**Mean nearest-neighbour distance, band gap and density across a set of crystals of 5 elements**

For 6 crystals of 5 elements, the table gives mean nearest-neighbour distance, band gap and density as calculated with PBEsol in VASP 6.6.1. Unlike the other columns, the mean atomic mass comes from the formula, not from the calculations.

<table>
<tr><th>crystal</th><th>mean nearest-neighbour distance (Å)</th><th>mean atomic mass (u)</th><th>band gap (eV)</th><th>density (g/cm³)</th></tr>
<tr><td>TaNbTl2S5O (Pmmm)</td><td>2.48</td><td>85.9</td><td>0.00</td><td>6.9</td></tr>
<tr><td>Cd2SiGeAs2P2 (P1)</td><td>2.37</td><td>67.2</td><td>0.72</td><td>4.9</td></tr>
<tr><td>NaSrHfNbO6 (F-43m)</td><td>2.16</td><td>47.8</td><td>2.49</td><td>6.1</td></tr>
<tr><td>CaZrTiPbO6 (Aem2)</td><td>2.02</td><td>48.2</td><td>2.61</td><td>6.1</td></tr>
<tr><td>KLaZrSnO6 (P-42_1m)</td><td>2.17</td><td>48.4</td><td>2.89</td><td>6.0</td></tr>
<tr><td>BaZrHfPbO6 (Pmmm)</td><td>2.24</td><td>71.0</td><td>3.40</td><td>8.3</td></tr>
</table>

The mean nearest-neighbour distance is largest for TaNbTl2S5O (2.48 Å) and smallest for CaZrTiPbO6 (2.02 Å). Crystals with a higher mean atomic mass mostly have a larger mean nearest-neighbour distance as well, though not without exceptions. Compare CaZrTiPbO6 with NaSrHfNbO6: CaZrTiPbO6 has the higher mean atomic mass, 48.2 u against 47.8 u, and still its mean nearest-neighbour distance (2.02 Å) is smaller than that of NaSrHfNbO6 (2.16 Å).